### Calculated isotopically pure lattice thermal conductivities at 300 K of crystals of space group R-3m

So far, 8 crystals of space group R-3m have been calculated with PBEsol in Quantum ESPRESSO, and their isotopically pure lattice thermal conductivities at 300 K are listed in the table. The column of mean atomic masses follows from each formula and needs no calculation.

| crystal | mean atomic mass (u) | lattice thermal conductivity at 300 K, single isotopes (W/(m K)) |
|---|---|---|
| Mg2SeS | 40 | 6.08 |
| Ca2PBr | 48 | 2.24 |
| CuRhO2 | 50 | 65.64 |
| GaInN2 | 53 | 4.97 |
| AlIn3N4 | 53 | 5.91 |
| Sr2PI | 83 | 1.84 |
| Sr2AsI | 94 | 1.57 |
| MgPbSe2 | 97 | 1.65 |

As a rule, a higher isotopically pure lattice thermal conductivity at 300 K goes along with a lower mean atomic mass in this table. The trend does not hold for AlIn3N4 and Ca2PBr. Although AlIn3N4 has the higher isotopically pure lattice thermal conductivity at 300 K (5.91 W/(m K) against 2.24 W/(m K)), its mean atomic mass is higher: 53 u against 48 u. The highest isotopically pure lattice thermal conductivity at 300 K in the table belongs to CuRhO2, at 65.64 W/(m K), and the lowest to Sr2AsI, at 1.57 W/(m K).